The gap between filled and empty levels and defect formation energy of 6 point defects in crystals that contain tin in this table come from HSE06 calculations in VASP.

| crystal | crystal structure | defect | gap between filled and empty levels (eV) | defect formation energy (eV) |
|---|---|---|---|---|
| CdSiSnO5 | C2/c | Si-on-Sn antisite, cell of 48 atoms | 3.93 | -2.4 |
| SiGe4SnN8 | I-4 | Si-on-Ge antisite, cell of 28 atoms | 3.28 | -2.3 |
| Si4GeSnC4 | I-4 | Si-on-Sn antisite, cell of 40 atoms | 1.71 | -1.0 |
| Mg2SnPbSe4 | Pmm2 | Pb-on-Sn antisite, cell of 32 atoms | 1.29 | -0.4 |
| Si5SnN8 | Pm | N vacancy (site 4 of 8), cell of 27 atoms | 0.75 | 1.8 |
| Si3Sn3N8 | C2 | N vacancy (site 1 of 4), cell of 27 atoms | 0.83 | 2.1 |

Defect formation energy ranges from -2.4 eV for the Si-on-Sn antisite in CdSiSnO5 to 2.1 eV for the N vacancy in Si3Sn3N8. Crystals with a larger gap between filled and empty levels mostly have a lower defect formation energy. The N vacancy in Si3Sn3N8 does not fit this trend. Its gap between filled and empty levels is larger than that of the N vacancy in Si5SnN8 (0.83 eV against 0.75 eV), yet its defect formation energy is higher (2.1 eV against 1.8 eV). 3 crystals here contain nitrogen. Their defect formation energy averages 0.5 eV, against -1.3 eV for the others. Neutral defects only. Atoms are exchanged with the pure elements.